# Calculated entropies at 298 K of crystals that contain calcium

For 19 crystals that contain calcium we calculated the entropies at 298 K with PBEsol, using VASP, and collected the results in the table below. Unlike the other columns, the mean atomic mass does not come from the calculations but from the formula of each crystal.

| crystal | structure | entropy at 298 K (J/(K·mol of atoms)) | mean atomic mass (u) |
|---|---|---|---|
| Ca3PbO | Pm-3m | 33 | 68.69 |
| Sr2CaBiN | P4/mmm | 38 | 87.66 |
| CaPbF4 | P4/mmm | 30 | 53.88 |
| SrCaCu4Si4 | Cmmm | 29 | 49.42 |
| CaMg3S4 | Pm-3m | 27 | 30.15 |
| Ca3TlN | Pm-3m | 35 | 67.72 |
| CaCl2 | Pnnm | 37 | 36.99 |
| Ca3PbF8 | Pm-3m | 26 | 39.95 |
| CaAlSiH | P3m1 | 21 | 24.04 |
| SrCaS2 | P4/mmm | 31 | 47.95 |
| Ca3Ga3Ge2SnH3 | R3 | 28 | 49.70 |
| CaZn2As2 | P-3m1 | 36 | 64.14 |
| Ca3PbSe4 | Pm-3m | 39 | 80.41 |
| CaPb3F8 | Pm-3m | 33 | 67.81 |
| Sr3Ca | Cu3Au type | 51 | 75.73 |
| CaCd2Sb2 | P-3m1 | 45 | 101.68 |
| SrCaCd4P4 | C2/m | 36 | 70.12 |
| Ca5Se4S | Immm | 34 | 54.83 |
| CaCd3F8 | Pm-3m | 27 | 44.11 |

The highest entropy at 298 K here is that of Sr3Ca, 51 J/(K·mol of atoms), and the lowest is that of CaAlSiH, 21 J/(K·mol of atoms). Across the table, a higher entropy at 298 K tends to go with a higher mean atomic mass. CaCl2 and CaPbF4 go against this tendency. CaCl2 has the higher entropy at 298 K of the two (37 J/(K·mol of atoms) against 30 J/(K·mol of atoms)), yet its mean atomic mass (36.99 u) is lower than that of CaPbF4 (53.88 u).